Mean nearest-neighbour distance and net spin moment per atom calculated for crystals that contain bismuth

For 11 crystals that contain bismuth, the mean nearest-neighbour distance and net spin moment per atom are given in the following table. The values were obtained from calculations with PBE in GPAW. Unlike the other values, the mean atomic mass is not a calculated result. It is taken from the formula.

```
crystal        structure  mean nearest-neighbour distance (Å)  mean atomic mass (u)  net moment per atom (μB)
ScFeBi2O6             R3                                2.071                    61                      0.50
CePdBi      half-Heusler                                2.972                   152                      0.33
CeCuBi      half-Heusler                                2.926                   138                      0.28
CsMnBi            P4/nmm                                3.182                   132                      0.00
MnBiO3                R3                                2.036                    62                      0.20
CoAg2Bi          Heusler                                2.931                   121                      0.36
Mn3Cr3Bi2          P-6m2                                2.491                    92                      0.80
ScMn2BiO6             R3                                2.048                    46                      0.80
CaFePbBiO6         F-43m                                2.123                    61                      0.29
SrCaCr2Bi4          P4mm                                3.117                   133                      0.98
SrCaMn2Bi4          P4mm                                3.087                   134                      0.98
```

It can be seen that mean atomic mass and mean nearest-neighbour distance mostly rise together: the crystals with a higher mean atomic mass usually have a larger mean nearest-neighbour distance. Not all crystals follow the trend, as CePdBi and CsMnBi show. The mean atomic mass is higher for CePdBi (152 u versus 132 u), but the mean nearest-neighbour distance of CePdBi, 2.972 Å, is smaller than that of CsMnBi, 3.182 Å.